Table: shear modulus and lattice parameter c of crystals of space group R3c that contain oxygen

Below are 7 crystals of space group R3c that contain oxygen. For each one, the table gives shear modulus and lattice parameter c. The values come from SevenNet-l3i5+D3(BJ) calculations in SevenNet.

| crystal | shear modulus (GPa) | c (Å) |
|---|---|---|
| NaNbO3 | 40 | 13.88 |
| ZrZnO3 | 60 | 14.43 |
| ScInO3 | 66 | 14.47 |
| LiTaO3 | 73 | 13.84 |
| AlInO3 | 97 | 13.38 |
| ScAlO3 | 99 | 13.21 |
| MgSiO3 | 125 | 12.40 |

As a rule, a larger lattice parameter c comes with a lower shear modulus. The rule is not strict. ScInO3 and NaNbO3 are one exception. The lattice parameter c of ScInO3 is larger (14.47 Å against 13.88 Å). But its shear modulus is higher (66 GPa against 40 GPa).